Table of work function and mean nearest-neighbour distance for films that contain silicon

Calculations with PBEsol in Quantum ESPRESSO gave the work function and mean nearest-neighbour distance listed here for 21 films that contain silicon.

```
crystal	crystal structure	film	work function (eV)	mean nearest-neighbour distance (Å)
WMoSi4(110)	Cmme	3.9 Å	5.061	2.3996
CoNiSi(010)	Pnma	7.3 Å	5.049	2.2660
Hf2PtSi3(100)	–	10 Å, Pt at the surface	4.922	2.5074
CoRuSi2(110)	P4/mmm	8.1 Å	4.789	2.3543
Si2GeC(11-20)	R3m	5.1 Å	4.787	2.0604
TiTaSi4(010)	Amm2	5.3 Å	4.679	2.4855
NiRuSi2(001)	P2_1	13.7 Å	4.512	2.3568
VSiC2(11-20)	P3m1	6.2 Å	4.412	1.8429
NbSi2(0001)	P6_222	4.4 Å	4.410	2.5623
HfSi2(001)	Cmcm	7.3 Å	4.349	2.5076
NbV2Si6(001)	C222	19.2 Å	4.342	2.4843
NbWSi4(001)	–	12 Å, Si at the surface	4.317	2.5549
MoSiGe(110)	I4mm	11.5 Å	4.274	2.5637
TaSi2(0001)	P6_222	13.1 Å	4.267	2.5721
ScVSi2Ge2(010)	Amm2	3.6 Å	4.181	2.4991
TiSi(001)	Pnma	12.4 Å	4.127	2.4501
TiSi2(001)	Fddd	4.3 Å	4.069	2.4665
ZrPtSi(001)	Pnma	11.3 Å	3.929	2.5511
La3ZrSi4(001)	–	12 Å, Zr at the surface	3.873	2.7441
CaSi(001)	–	8 Å, Ca at the surface	3.498	2.7248
SrSi2(001)	P4_332	4.9 Å	3.392	2.6016
```

Across the table, the work function tends to be smaller in crystals whose mean nearest-neighbour distance is larger. NbSi2(0001) and TiSi2(001) go against this tendency. The mean nearest-neighbour distance of NbSi2(0001) is larger (2.5623 Å against 2.4665 Å), yet its work function is larger: 4.410 eV against 4.069 eV. At nearly equal mean nearest-neighbour distance, 2.5721 Å for TaSi2(0001) and 2.6016 Å for SrSi2(001), the two crystals differ clearly in work function, with 4.267 eV and 3.392 eV. At 5.061 eV, the work function of WMoSi4(110) is the largest in the table. The smallest is that of SrSi2(001), at 3.392 eV.